**Table: formation energy, density, mean nearest-neighbour distance and minimum direct gap of crystals of three elements**

Below are the formation energy, density, mean nearest-neighbour distance and minimum direct gap of 15 crystals of three elements. None of these values is measured: each was calculated with PW91, using SIESTA.

| crystal | structure | formation energy (eV/atom) | density (g/cm³) | mean nearest-neighbour distance (Å) | minimum direct gap (eV) |
|---|---|---|---|---|---|
| Ga2HgSe4 | I-4 | -0.6151 | 5.8 | 2.503 | 1.0 |
| Pb2SeS | R-3m | -0.6442 | 7.5 | 3.051 | 0.6 |
| LaScO3 | Pnma | -3.7589 | 5.7 | 2.168 | 3.9 |
| VInO4 | I4_1/a | -2.0342 | 5.5 | 1.831 | 1.6 |
| KMgAs | P4/nmm | -0.7749 | 2.8 | 2.999 | 1.2 |
| HgPdP4 | Pc | -0.1157 | 6.3 | 2.320 | 0.4 |
| YScO3 | R3c | -3.6670 | 4.6 | 2.108 | 4.5 |
| LiBiO2 | I4_1/amd | -1.3973 | 7.3 | 2.388 | 0.6 |
| MgSn2O5 | Cmcm | -1.8144 | 5.1 | 2.066 | 1.5 |
| Pb6Se5S | C2/m | -0.6392 | 7.7 | 3.073 | 0.6 |
| Sc2InN3 | P-3m1 | -1.3970 | 5.7 | 2.273 | 2.1 |
| AlBiO3 | R3c | -2.1070 | 8.3 | 2.005 | 2.8 |
| AlGaO3 | R-3c | -2.3910 | 5.0 | 1.870 | 2.7 |
| Be4CdS5 | R3m | -0.9433 | 3.1 | 2.143 | 1.9 |
| KMgBi | P4/nmm | -0.5485 | 4.4 | 3.253 | 0.4 |

There is a general tendency for the formation energy to fall as the minimum direct gap rises: a larger minimum direct gap mostly goes with a lower formation energy. KMgAs and LiBiO2 go against this tendency. The minimum direct gap is larger for KMgAs (1.2 eV) than for LiBiO2 (0.6 eV), whereas the formation energy of KMgAs, -0.7749 eV/atom, is higher than that of LiBiO2, -1.3973 eV/atom. Of the crystals in the table, 3 contain scandium. Their mean minimum direct gap is 3.5 eV, whereas that of the rest is 1.3 eV.